**Calculated surface energy and mean nearest-neighbour distance of films that contain calcium**

Calculated values of surface energy and mean nearest-neighbour distance are reported here for 12 films that contain calcium. All calculations used PBE as implemented in VASP.

```
crystal	crystal structure	film	surface energy (J/m²)	mean nearest-neighbour distance (Å)
SrCa(110)	P4/mmm	11.5 Å	0.39	3.980
CaMg(100)	Cmmm	5.9 Å	0.62	3.337
CaSn(100)	Cmcm	7.2 Å	0.77	3.063
CaAgP(10-10)	P-62m	6.1 Å	0.98	2.687
CaPd2As2(100)	I4/mmm	6.5 Å	0.76	2.606
CaMnSi(100)	P4/nmm	7.9 Å	1.16	2.545
CaZn3Se4(010)	Amm2	10.1 Å	0.88	2.422
Ca2NCl(11-20)	P-3m1	5.4 Å	0.89	2.386
CaCdF4(100)	Pmmn	5.8 Å	0.57	2.317
Ca2N(11-20)	R-3m	7.2 Å	0.77	2.241
CaB6(110)	Pm-3m	14.7 Å	2.95	1.860
KCaCO3F(11-20)	P-6m2	12.9 Å	0.42	1.786
```

CaB6(110) has the highest surface energy, at 2.95 J/m². SrCa(110) has the lowest, at 0.39 J/m². Sorting the entries by surface energy does not produce any clear trend in mean nearest-neighbour distance.